The following table contains the shear modulus, formation energy and density of 16 crystals of four elements. None of the values are measured. They were obtained from calculations with PET-OMat-S in UPET 0.3.1.

```
crystal      structure  shear modulus (GPa)  formation energy (eV/atom)  density (g/cm³)
CoIrW3Mo3           R3                100.3                       0.025            14.87
HfW2MoN4            Pm                177.4                      -0.684            13.61
TiTa2Nb2N5         R3m                 83.7                      -1.090            10.34
Hf2TiVN4          Cmmm                132.9                      -1.577             9.97
HfNb2MoN4         P2/m                161.4                      -0.929             9.66
MnWSeS            P3m1                 45.0                      -0.085             9.17
MnFe2Ni7Pd2       P4mm                 85.5                      -0.092             9.13
MnFeCo3Ni3        Pmm2                 79.8                      -0.035             8.67
Sc2Nb2AgAu         P-1                 32.9                      -0.134             8.20
Zr10CuAuSn6      P-31m                 60.9                      -0.585             8.03
Mn3Co3AsP2       P-62m                 76.4                      -0.492             7.41
Sn2Pb6Se5S3         Pm                 15.2                      -0.523             7.17
Si4GePb2C5          Cm                 87.8                       0.517             6.34
LiMgPdSn        P4_222                 28.8                      -0.522             6.04
CdGePN            P3m1                 36.2                       0.085             5.09
CuAgP2Se2       Pmc2_1                 18.9                      -0.085             5.02
```

Crystals with a higher shear modulus tend to have a higher density as well, although the relation is not strict. Not every pair follows this rule. With 87.8 GPa against 45.0 GPa, Si4GePb2C5 has a higher shear modulus than MnWSeS, but its density is lower: 6.34 g/cm³ compared with 9.17 g/cm³. The shear modulus ranges from 15.2 GPa for Sn2Pb6Se5S3 to 177.4 GPa for HfW2MoN4. The 3 crystals that contain hafnium have a mean shear modulus of 157.2 GPa, compared with 57.8 GPa for the others.